The table lists band gap and formation energy for 12 crystals of space group I-4m2 that contain selenium, calculated with PBEsol in Quantum ESPRESSO. Unlike the other columns, the mean atomic mass does not come from the calculations but from the formula.

| crystal | mean atomic mass (u) | band gap (eV) | formation energy (eV/atom) |
|---|---|---|---|
| Be4CdSe5 | 54.3 | 2.22 | -0.711 |
| ScGeSbSe4 | 79.3 | 0.00 | -0.675 |
| MgZn4Te3Se2 | 82.7 | 1.14 | -0.594 |
| Be2Hg3Se4S | 96.8 | 0.00 | -0.385 |
| MgCd4Te3Se2 | 101.5 | 0.68 | -0.561 |
| ZnHg2SeS2 | 101.6 | 0.00 | -0.369 |
| Sn5TeSe4 | 103.7 | 0.00 | -0.208 |
| SnBiSbSe4 | 109.3 | 0.00 | -0.261 |
| Hg3Se2S | 132.0 | 0.00 | -0.184 |
| Hg5TeSe2S2 | 135.3 | 0.00 | -0.160 |
| MgHg4Te3Se2 | 136.7 | 0.00 | -0.337 |
| Hg3Te2Se | 156.0 | 0.00 | -0.136 |

Crystals with a higher mean atomic mass tend to have a higher formation energy as well. MgHg4Te3Se2 and Sn5TeSe4 do not follow this tendency. MgHg4Te3Se2 has the higher mean atomic mass (136.7 u against 103.7 u), but its formation energy is lower (-0.337 eV/atom against -0.208 eV/atom). Mean formation energy: -0.262 eV/atom for the 6 crystals that contain mercury, -0.502 eV/atom for the remaining ones. Going down the group in MgZn4Te3Se2 -0.594 eV/atom, MgCd4Te3Se2 -0.561 eV/atom, MgHg4Te3Se2 -0.337 eV/atom, the formation energy becomes larger each time.